Calculated minimum direct gap and effective electron mass for crystals of space group F-43m

Here you find calculated minimum direct gap and effective electron mass for 7 crystals of space group F-43m. The method is r2SCAN, and the program is GPAW. The structures used here come from an earlier relaxation with PBE, which is another method. The mean atomic mass is taken from the formula. It is not a result of the calculations.

```
crystal     minimum direct gap (eV)  electron mass (mₑ)  mean atomic mass (u)
TlClO4                          5.1                 0.8                 50.64
HfSiO4                          5.4                 0.6                 45.10
SiCO4                           6.3                 0.6                 17.35
SnSiO4                          3.6                 0.5                 35.13
SiGeO4                          4.8                 0.5                 27.45
HgSO4                           2.4                 0.5                 49.44
SrLaZnSbO6                      2.7                 0.3                 50.97
```

As a rule, a larger effective electron mass comes with a larger minimum direct gap. There may be exceptions. Take TlClO4 and SiCO4. The effective electron mass of TlClO4 is larger (0.8 mₑ vs. 0.6 mₑ), but its minimum direct gap is smaller (5.1 eV vs. 6.3 eV). This goes against the trend. The minimum direct gap is largest for SiCO4 (6.3 eV) and smallest for HgSO4 (2.4 eV).